# Results: net spin moment per atom, density and volume per atom for crystals of four elements

This table holds the net spin moment per atom, density and volume per atom of 14 crystals of four elements, calculated with PBEsol in the unnamed plane-wave code. The mean atomic mass needs no calculation beyond the formula itself.

```
crystal	structure	mean atomic mass (u)	net moment per atom (μB)	density (g/cm³)	volume per atom (Å³)
LiZr2FeO6	Amm2	34	0.50	4.1	13.78
FeCu2SnS4	Fmm2	54	0.00	4.7	18.98
Ta2MnCrW2	C2/m	139	0.13	15.4	15.07
Nb2Co7WMo3	R3m	82	0.13	10.9	12.59
LiMn4AlSe8	F-43m	63	1.02	5.2	20.18
MgMnMo2N4	P-3m1	41	0.24	7.3	9.36
HfTi3CrN5	I4mm	44	0.23	7.6	9.68
LiMg6CrO8	P4/mmm	21	0.19	3.8	9.17
MgCoPb2O4	P4/mmm	70	0.08	8.2	14.27
SrHfTi2O6	R32	46	0.10	6.7	11.42
MnH4Cl2O2	C2/m	18	0.56	2.3	12.84
LiMn2FeO6	R3	27	0.10	4.9	9.15
NbVRu2O8	Immm	39	0.09	6.3	10.47
Na6VWO8	P2	31	0.06	4.5	11.59
```

- On the whole, the density is higher where the mean atomic mass is higher.
- I note FeCu2SnS4 against MgMnMo2N4 as an exception: the mean atomic mass is 54 u vs. 41 u, so the mean atomic mass of FeCu2SnS4 is higher, while its density, 4.7 g/cm³, is lower than the 7.3 g/cm³ I get for MgMnMo2N4.
- Density is mean atomic mass divided by volume per atom. For FeCu2SnS4 the mean atomic mass is higher than for MgMnMo2N4, but the volume per atom is larger still, 18.98 Å³ against 9.36 Å³. This outweighs the mass, so FeCu2SnS4 comes out less dense.
- Ta2MnCrW2 has the highest density in the table, 15.4 g/cm³, and MnH4Cl2O2 has the lowest density, 2.3 g/cm³.
- Mean density: 10.3 g/cm³ for the 3 crystals that contain tungsten, 5.6 g/cm³ for the others.